**Crystals of space group Pmm2 that contain lead: maximum zone-centre phonon frequency without LO shift and mean nearest-neighbour distance**

Here are 13 crystals of space group Pmm2 that contain lead with their maximum zone-centre phonon frequency without LO shift and mean nearest-neighbour distance. The values come from PET-OMat-S calculations run in UPET. Mean atomic mass comes from the formula alone, not from the calculations.

```
crystal      max. phonon at Γ, no LO shift (cm⁻¹)  mean nearest-neighbour distance (Å)  mean atomic mass (u)
HgPbTeSe                                    124.2                                2.850                 153.6
SnPb3TeSe2S                                 157.4                                3.036                 132.2
Si2Sn3Pb3                                   297.7                                2.775                 129.2
SiSn2Pb                                     288.7                                2.744                 118.2
GeSnPbC                                     497.5                                2.393                 102.6
Si5Pb3                                      451.0                                2.504                  95.3
La2Al3Pb                                    385.3                                2.841                  94.3
TiMnZnPb                                    207.5                                2.722                  93.8
SiSnPbC                                     847.0                                2.211                  91.5
Ge7Pb                                       263.8                                2.535                  89.5
HfNbPb2S6                                   446.5                                2.484                  87.8
Li2TiPbSe4                                  307.4                                2.643                  73.1
MgTi2PbO6                                   795.8                                1.942                  42.3
```

Crystals with a larger mean nearest-neighbour distance mostly have a lower maximum zone-centre phonon frequency without LO shift, though not in every case. This does not hold for La2Al3Pb and Ge7Pb, though: the mean nearest-neighbour distance of La2Al3Pb is larger (2.841 Å compared with 2.535 Å), yet its maximum zone-centre phonon frequency without LO shift is higher than that of Ge7Pb (385.3 cm⁻¹ compared with 263.8 cm⁻¹). The mean nearest-neighbour distance runs from 1.942 Å for MgTi2PbO6 up to 3.036 Å for SnPb3TeSe2S.